# Computed values of mean nearest-neighbour distance, density and formation energy for crystals that contain zinc

The table below lists the mean nearest-neighbour distance, density and formation energy of 14 crystals that contain zinc, all of which were calculated with PBE in VASP.

\begin{tabular}{lrrrr}
\hline
crystal & structure & mean nearest-neighbour distance (Å) & density (g/cm³) & formation energy (eV/atom) \\
\hline
La2ZnAu & P4/mmm & 3.2684 & 8.340 & -0.558 \\
Na2ZnGe & Cmcm & 2.7988 & 3.221 & -0.150 \\
ZnCdSi & P-6m2 & 2.6217 & 5.830 & 0.276 \\
Zn6Se5S & C2/m & 2.6127 & 5.984 & -0.409 \\
Zr4ZnPbC2 & P-6m2 & 2.5076 & 7.620 & -0.648 \\
Zn8Co5 & I-43m & 2.5045 & 8.156 & -0.002 \\
VZn2InAs4 & I-4 & 2.4462 & 5.070 & -0.072 \\
ZnIn2S4 & I-4 & 2.4106 & 4.021 & -0.628 \\
ZnBe3Se2S2 & I4/mmm & 2.3572 & 4.364 & -0.313 \\
ZnHgO2 & P3m1 & 2.0723 & 8.241 & -0.749 \\
ZnCuO2 & P-6m2 & 2.0272 & 5.809 & -0.887 \\
Mg2ZnGeO4 & Amm2 & 2.0078 & 3.734 & -1.795 \\
MgZnO2 & P3m1 & 1.9959 & 4.113 & -2.052 \\
MgZn5O6 & R3 & 1.9959 & 5.005 & -1.645 \\
\hline
\end{tabular}

The two ends of the range of formation energy are ZnCdSi, with the highest formation energy of 0.276 eV/atom, and MgZnO2, with the lowest formation energy of -2.052 eV/atom. Crystals with a larger mean nearest-neighbour distance tend to have a higher formation energy as well, although this is a general tendency and not a strict rule. An example that breaks the trend is La2ZnAu, whose mean nearest-neighbour distance of 3.2684 Å is larger than the 2.5045 Å of Zn8Co5, but whose formation energy of -0.558 eV/atom is lower than the -0.002 eV/atom of Zn8Co5.